Below are 9 crystals of four elements with their maximum zone-centre phonon frequency without LO shift, formation energy and volume per atom, all calculated with PET-OMat-S using UPET.

```
crystal               max. phonon at Γ, no LO shift (cm⁻¹)  formation energy (eV/atom)  volume per atom (Å³)
Al2InAsP2 (Imm2)                                    419.21                      -0.455                 23.37
LaYTa2S8 (Cm)                                       437.42                      -1.295                 23.89
AlGaInAs3 (Imm2)                                    348.16                      -0.333                 25.54
VInAsN (R3m)                                        549.98                      -0.201                 18.05
Ti2MoCN2 (P3m1)                                     644.31                      -1.083                  9.95
Co2PtRuSi8 (R3m)                                    367.15                      -0.408                 14.31
In2Co3Pd3Sn2 (Pmm2)                                 277.71                      -0.105                 17.69
CrWMo2N4 (P3m1)                                     577.74                      -0.421                  9.68
InAuTeS (I2_12_12_1)                                253.06                      -0.242                 29.33
```

The volume per atom ranges from 9.68 Å³ for CrWMo2N4 to 29.33 Å³ for InAuTeS. Crystals with a larger volume per atom mostly have a lower maximum zone-centre phonon frequency without LO shift.

An exception: LaYTa2S8 has a larger volume per atom than In2Co3Pd3Sn2 (23.89 Å³ against 17.69 Å³), and still its maximum zone-centre phonon frequency without LO shift of 437.42 cm⁻¹ is higher than that of In2Co3Pd3Sn2, 277.71 cm⁻¹. The mean volume per atom is 12.56 Å³ among the 3 crystals that contain nitrogen and 22.36 Å³ among the rest.